# Table of computed defect formation energy and gap between filled and empty levels for point defects in crystals that contain sulfur

For 14 point defects in crystals that contain sulfur, the table reports the defect formation energy and gap between filled and empty levels. All entries come from PBE+D3(BJ) calculations that we run in GPAW 26.7.0.

```
crystal      crystal structure                                                                    defect  defect formation energy (eV)  gap between filled and empty levels (eV)
WMo3Se4S4                 P3m1                       Mo vacancy (next to 3 S and 3 Se), cell of 35 atoms                         5.742                                       0.0
HfS2                 CdI2 type  S interstitial, −3% biaxial strain in the (0001) plane, cell of 28 atoms                         4.589                                       0.6
W3MoS8                    Imm2                                 S vacancy (site 2 of 4), cell of 23 atoms                         3.494                                       0.4
W2MoS6                      Cm                                 S vacancy (site 5 of 6), cell of 26 atoms                         3.277                                       0.3
ZnCdP2S6                    C2                           P-on-S antisite (site 2 of 3), cell of 30 atoms                         2.086                                       0.0
TiSnSe2S2                 P3m1                                       Se-on-Sn antisite, cell of 24 atoms                         1.632                                       0.0
In4TeSe2S                 P3m1                                              Te vacancy, cell of 31 atoms                         1.506                                       0.4
Sn2SeS3                   P3m1                                          S interstitial, cell of 37 atoms                         1.050                                       0.3
W4Se3S5                     Cm                          Se-on-S antisite (site 5 of 5), cell of 24 atoms                         0.660                                       0.8
ZrSnSe2S2                   Pm               Sn-on-Se antisite (next to 2 Sn and 1 Zr), cell of 24 atoms                         0.618                                       0.0
HfSnSe2S2                   Pm                Se-on-S antisite (next to 1 Hf and 2 Sn), cell of 24 atoms                         0.349                                       0.0
Ga2In2Se3S                P3m1                                        Se-on-S antisite, cell of 32 atoms                         0.179                                       0.5
TiSnSe3S                  P3m1                                          H interstitial, cell of 25 atoms                         0.101                                       0.0
Zr2Hf2SnS10              P-3m1                                         Li interstitial, cell of 46 atoms                        -1.741                                       0.0
```

The defect formation energy and the gap between filled and empty levels show no clear relation in this table. The Mo vacancy in WMo3Se4S4 has the highest defect formation energy in the table (5.742 eV), and the Li interstitial in Zr2Hf2SnS10 has the lowest defect formation energy (-1.741 eV).

All defects are neutral, and their energies refer to atoms exchanged with the pure elements.